Formation energy, band gap on the k-point mesh, volume per atom and maximum atomic spin moment for a set of crystals that contain titanium

The table lists 8 crystals that contain titanium together with their formation energy, band gap on the k-point mesh, volume per atom and maximum atomic spin moment, calculated with PBE+U in VASP. A gap below 0.1 eV counts as zero.

| crystal | structure | formation energy (eV/atom) | gap on the k-point mesh (eV) | volume per atom (Å³) | max. spin moment of an atom (μB) |
|---|---|---|---|---|---|
| MgTi2MnO6 | R3 | -3.165 | 2.46 | 10.87 | 4.6 |
| Li5Ti6FeO16 | Pm | -3.047 | 2.23 | 10.67 | 4.2 |
| TiV2Ag6F18 | P1 | -2.410 | 1.36 | 16.42 | 1.0 |
| Li2TiMnF8 | I-4 | -3.325 | 2.43 | 10.75 | 4.7 |
| Gd2Ti2Se2O5 | I4/mmm | -3.200 | 0.18 | 16.32 | 6.9 |
| EuTiGe2 | Cmmm | -0.445 | 0.00 | 22.10 | 6.7 |
| TiVCuO4 | C2/m | -2.486 | 0.40 | 11.15 | 1.9 |
| Eu3Ti2O7 | I4/mmm | -3.474 | 0.24 | 13.19 | 6.7 |

The largest band gap on the k-point mesh in the table belongs to MgTi2MnO6, with 2.46 eV, and the smallest to EuTiGe2, with 0.00 eV. A larger band gap on the k-point mesh goes, as a rule, with a smaller volume per atom. An exception is MgTi2MnO6 compared with Li5Ti6FeO16. Although MgTi2MnO6 has the larger band gap on the k-point mesh, 2.46 eV against 2.23 eV, its volume per atom of 10.87 Å³ is larger than the 10.67 Å³ of Li5Ti6FeO16.

The calculations do not show which of these crystals can actually be prepared. Some have been described only theoretically.